### Computed density and lattice parameter b of crystals of space group Pmmm that contain bromine

Using UPET and PET-MAD-S 1.6, we determined the density and lattice parameter b of 16 crystals of space group Pmmm that contain bromine. The table summarizes these results. Values of the mean atomic mass were taken from the formula of each crystal rather than from the calculations.

```
crystal,mean atomic mass (u),density (g/cm³),b (Å)
Sc2PBr2Cl,52.69,3.528,5.372
Y2PBrCl2,59.93,3.559,5.556
CsKPdBr4,85.43,3.702,7.417
KLiPdBr4,67.44,3.774,7.069
KPbIBrCl,97.71,3.857,5.902
Sn2BrNF4,50.92,4.010,4.990
ZnCd2Br4F2,71.98,4.171,7.899
RbPbIBrCl,106.98,4.191,5.926
Cs2Pb2Br3Cl3,102.63,4.348,5.959
CsSnI2Br,117.06,4.437,5.726
CsPbIBrCl,116.47,4.505,5.961
CsGeI2Br,107.85,4.559,5.459
KAgPdBr4,81.86,4.569,7.093
CsPbIBr2,125.36,4.657,5.909
CsPbI2Br,134.76,4.905,5.854
CsCdI2Br,115.80,4.947,5.497
```

The mean atomic mass tended to rise with the density. One deviation concerned KAgPdBr4 and RbPbIBrCl. Although KAgPdBr4 had the higher density, with 4.569 g/cm³ against 4.191 g/cm³, its mean atomic mass (81.86 u) was lower than that of RbPbIBrCl (106.98 u). The lower density of RbPbIBrCl compared with KAgPdBr4, despite its heavier atoms, followed from its larger volume per atom, 42.386 Å³ against 29.749 Å³. Density equals mean atomic mass over volume per atom, so the larger volume more than offset the heavier atoms. The density did not vary monotonically down the group in the series CsGeI2Br 4.559 g/cm³, CsSnI2Br 4.437 g/cm³, CsPbI2Br 4.905 g/cm³. A mean density of 4.508 g/cm³ was found for the 8 crystals that contain caesium, and one of 3.957 g/cm³ for the rest. A close match in density between ZnCd2Br4F2 (4.171 g/cm³) and RbPbIBrCl (4.191 g/cm³) was not reflected in the mean atomic mass, which was 71.98 u and 106.98 u, respectively.